**Crystals that contain bromine: band gaps**

7 crystals that contain bromine were calculated with LDA in the unnamed code. The table gives their band gaps. The mean atomic mass is not a calculated result. It follows from the formula.

| crystal | mean atomic mass (u) | band gap (eV) |
|---|---|---|
| LiBr (CsCl type) | 43.4 | 3.1 |
| MnBr2 (CdI2 type) | 71.6 | 3.5 |
| MnBr2 (R-3m) | 71.6 | 0.7 |
| NbBr5 (Pnma) | 82.1 | 1.4 |
| BaBr2 (Pnma) | 99.0 | 3.9 |
| TlBr (Cmcm) | 142.1 | 1.6 |
| TlBr (Fm-3m) | 142.1 | 1.5 |

The band gap ranges from 0.7 eV for MnBr2 (R-3m) to 3.9 eV for BaBr2. In this set, band gap shows no clear dependence on mean atomic mass.

The band gaps here come from LDA, which usually gives values smaller than those measured.